For 8 single layers that contain selenium, the mean nearest-neighbour distance and band gap were calculated with PBE in GPAW 26.7.0 and are given in the table.

| crystal | mean nearest-neighbour distance (Å) | band gap (eV) |
|---|---|---|
| Y2Se3 | 2.81 | 2.1 |
| Ga4In4Te4SeS3 | 2.63 | 1.6 |
| Sc2Se2S | 2.63 | 1.3 |
| ScSnBiSe4 | 2.84 | 0.9 |
| AlInTeSe | 2.65 | 0.6 |
| ScAsTe2Se | 2.82 | 0.5 |
| HfTiTe3Se | 2.71 | 0.0 |
| Hf2TeSe2S | 2.65 | 0.0 |

Here band gap and mean nearest-neighbour distance vary without a clear connection.